For 9 crystals of space group P4mm we list here the elastic constant C11, shear modulus and elastic constant C33, which were obtained from calculations with MACE-MPA-0+D3(BJ), carried out in MACE.

\begin{tabular}{lrrr}
\hline
crystal & C11 (GPa) & shear modulus (GPa) & C33 (GPa) \\
\hline
Ba2TaGaN4 & 161.67 & 40.0 & 163 \\
Cu2Bi2SeSO2 & 155.98 & 34.1 & 109 \\
CaTi3Pb2O9 & 263.34 & 42.6 & 68 \\
MgSn5O6 & 98.26 & 19.2 & 47 \\
MgSn3O4 & 102.64 & 18.2 & 41 \\
MgPbO2 & 125.16 & 20.8 & 33 \\
Cu2ICl & 65.73 & 11.4 & 33 \\
ZnPb3O4 & 90.33 & 16.4 & 25 \\
Bi2IBrO2 & 114.90 & 22.9 & 13 \\
\hline
\end{tabular}

The elastic constant C11 and the shear modulus tend to go together: where the elastic constant C11 is higher, the shear modulus is mostly higher as well. A departure from this tendency is seen for MgSn3O4 and MgSn5O6. Of the two, MgSn3O4 has the higher elastic constant C11, 102.64 GPa compared with 98.26 GPa, whereas its shear modulus, 18.2 GPa, is lower than the 19.2 GPa of MgSn5O6. The shear moduli range from 11.4 GPa for Cu2ICl up to 42.6 GPa for CaTi3Pb2O9.